### Computed density of states near the Fermi level and work function for films that contain tin

For 6 films that contain tin, the table lists density of states near the Fermi level and work function. These are calculated values, obtained with r2SCAN in VASP. These calculations start from structures relaxed earlier with LDA.

| crystal | crystal structure | film | DOS within 0.2 eV of the Fermi level (states/eV per atom) | work function (eV) |
|---|---|---|---|---|
| Ni3Sn2Sb2(110) | C2/m | 11.3 Å | 0.324 | 4.5 |
| Si2Sn(110) | I4_1/amd | 7.0 Å | 0.366 | 4.3 |
| CuSn(10-10) | NiAs type | 10.6 Å | 0.430 | 4.5 |
| RhSn(001) | P2_13 | 5.1 Å | 0.493 | 4.4 |
| Sc2Ni2Sn(100) | P4/mbm | 7.0 Å | 0.664 | 3.5 |
| NiSnSb2(11-20) | R3m | 6.3 Å | 0.692 | 4.5 |

- There is no obvious link between the work function and the density of states near the Fermi level here.
- The mean density of states near the Fermi level is 0.560 states/eV per atom for the 3 crystals that contain nickel and 0.430 states/eV per atom for all the others.
- The density of states near the Fermi level ranges from 0.324 states/eV per atom for Ni3Sn2Sb2(110) up to 0.692 states/eV per atom for NiSnSb2(11-20).